## Computed data for crystals that contain sodium: minimum direct gaps

We calculated the minimum direct gaps of 8 crystals that contain sodium with HSE03 in VASP. The table collects the results. The calculations use structures previously relaxed with PBEsol. The column of mean atomic mass comes from the formula, not from the calculations.

```
crystal     structure  minimum direct gap (eV)  mean atomic mass (u)
NaBr        rock salt                    5.211                    51
Na3AsSe3        P2_13                    2.722                    54
KNa2Sb        Heusler                    1.365                    52
NaAs       P2_12_12_1                    1.085                    49
KNa4LiSb2        R-3m                    0.957                    48
Na3P         P6_3/mmc                    0.941                    25
Na3As           Fm-3m                    0.702                    36
Na3As        P6_3/mmc                    0.595                    36
```

The minimum direct gap is largest for NaBr (5.211 eV) and smallest for Na3As (P6_3/mmc) (0.595 eV). In general, the minimum direct gap is larger for crystals whose mean atomic mass is higher.

Compared with Na3P, Na3As (P6_3/mmc) has the higher mean atomic mass (36 u against 25 u), yet its minimum direct gap is smaller, at 0.595 eV against 0.941 eV. A pair with similar mean atomic mass but clearly different minimum direct gap is NaBr (51 u, 5.211 eV) and KNa2Sb (52 u, 1.365 eV).